The density and lattice parameter a listed here for 9 crystals of space group C222_1 that contain phosphorus are calculated values (MACE-MPA-0, MACE 0.3.16).

| crystal | density (g/cm³) | a (Å) |
|---|---|---|
| Ga3Sb2P | 5.1 | 5.98 |
| AlGaBP3 | 3.2 | 5.27 |
| Ga2InP3 | 4.2 | 5.69 |
| In3As2P | 5.1 | 6.12 |
| GaIn2P3 | 4.4 | 5.84 |
| AlPO4 | 2.1 | 7.28 |
| Ga3AsP2 | 4.4 | 5.59 |
| AlGa2P3 | 3.4 | 5.50 |
| GaPO4 | 2.9 | 7.20 |

No crystal in the table exceeds AlPO4 in lattice parameter a (7.28 Å), and none falls below AlGaBP3 (5.27 Å). A plot of density against lattice parameter a for these crystals would show scatter rather than a trend.